# Distance to the site's neighbours, change in volume per atom, substitution energy and maximum gap near the Fermi level results for point defects in crystals that contain sulfur

For 11 point defects in crystals that contain sulfur, the distance to the site's neighbours, change in volume per atom, substitution energy and maximum gap near the Fermi level were calculated at the r2SCAN+D3(BJ) level in VASP 6.6.1. The results are tabulated below.

| crystal | crystal structure | defect | mean distance to neighbours (Å) | change in volume (%) | substitution energy (eV) | max. gap near the Fermi level (eV) |
|---|---|---|---|---|---|---|
| WMoS4 | R3m | P-doped, cell of 24 atoms | 2.402 | -1.296 | 1.827 | 0.653 |
| SbSI | Pnma | Se-doped, cell of 24 atoms | 2.765 | -1.251 | 1.638 | 1.412 |
| Mo2TeS3 | P3m1 | Se-doped, cell of 24 atoms | 2.514 | -1.058 | -1.024 | 0.413 |
| HfS2 | CdI2 type | Cl-doped, cell of 27 atoms | 2.669 | -0.239 | -0.005 | 1.498 |
| WS2 | P6_3/mmc | Nb-doped, cell of 24 atoms | 2.436 | 0.368 | -0.869 | 0.690 |
| Al8Se7S | Pm | Sb-doped, cell of 32 atoms | 2.624 | 0.973 | 3.040 | 1.126 |
| TiS3 | P2_1/m | Hf-doped, cell of 32 atoms | 2.590 | 1.425 | -0.912 | 0.601 |
| ZrSnSeS3 | P3m1 | I-doped, cell of 24 atoms | 2.959 | 1.489 | 0.306 | 0.817 |
| Zr2HfS6 | P-3m1 | Bi-doped, cell of 36 atoms | 2.677 | 1.617 | 5.530 | 1.037 |
| Hf2Se3S | Pm | Te-doped, cell of 24 atoms | 2.869 | 1.942 | 0.957 | 0.737 |
| W4SeS7 | P3m1 | Bi-doped, cell of 36 atoms | 2.886 | 2.245 | 3.176 | 0.719 |

Crystals with a larger distance to the site's neighbours generally had a larger change in volume per atom as well. Against the tendency, Se-doped SbSI shows a larger distance to the site's neighbours than Hf-doped TiS3 (2.765 Å vs. 2.590 Å), while its change in volume per atom is smaller (-1.251 % vs. 1.425 %).